Below are the change in volume per atom and distance to the site's neighbours for 8 point defects in crystals that contain arsenic. I computed every value with PBEsol in GPAW.

```
crystal      crystal structure                      defect  change in volume (%)  mean distance to neighbours (Å)
GaInAs2                    R3m  Pb-doped, cell of 28 atoms                  1.66                            2.719
AlGaSbAs                  Pmm2                      25% Se                 −1.22                            2.590
NbAs                    I4_1md                      10% Mo                 −0.89                            2.579
GaAlAs2                   P3m1  Mg-doped, cell of 36 atoms                  0.78                            2.567
Ga2In2SbAs3                R3m  Si-doped, cell of 32 atoms                  0.23                            2.472
Ga2InAs3                Cmc2_1  Si-doped, cell of 24 atoms                 −0.25                            2.417
InBAsP                    P3m1  Sn-doped, cell of 36 atoms                  0.61                            2.352
Ga5AsP4                   Imm2                      10% Si                 −0.65                            2.288
```

Of all rows, Pb-doped GaInAs2 shows the largest distance to the site's neighbours, at 2.719 Å. The smallest distance to the site's neighbours belongs to Ga5AsP4 with 10% Si, at 2.288 Å. Sorting by the change in volume per atom does not bring the distance to the site's neighbours into any recognisable order.